Crystals of space group Pmc2_1 and their lattice parameter c, electron mean free path at 300 K and lattice parameter b

For 8 crystals of space group Pmc2_1, the table gives the lattice parameter c, electron mean free path at 300 K and lattice parameter b. The calculations used r2SCAN as implemented in the unnamed code.

| crystal | c (Å) | electron mean free path at 300 K (nm) | b (Å) |
|---|---|---|---|
| CoNiGe2 | 5.220 | 7.1 | 5.90 |
| CoPtSi2 | 5.275 | 9.3 | 5.91 |
| NiPdSi2 | 5.360 | 10.6 | 5.88 |
| NiPtSi2 | 5.364 | 10.6 | 5.81 |
| PtIrSi2 | 5.460 | 11.3 | 6.05 |
| NiPtGe2 | 5.523 | 9.6 | 6.03 |
| NiPdGe2 | 5.533 | 10.5 | 6.07 |
| PdPtSi2 | 5.588 | 8.1 | 6.02 |

At 11.3 nm, the electron mean free path at 300 K of PtIrSi2 is the longest in the set. The electron mean free path at 300 K of CoNiGe2 is the shortest, at 7.1 nm. In this set, the electron mean free path at 300 K does not follow the lattice parameter c in any clear way.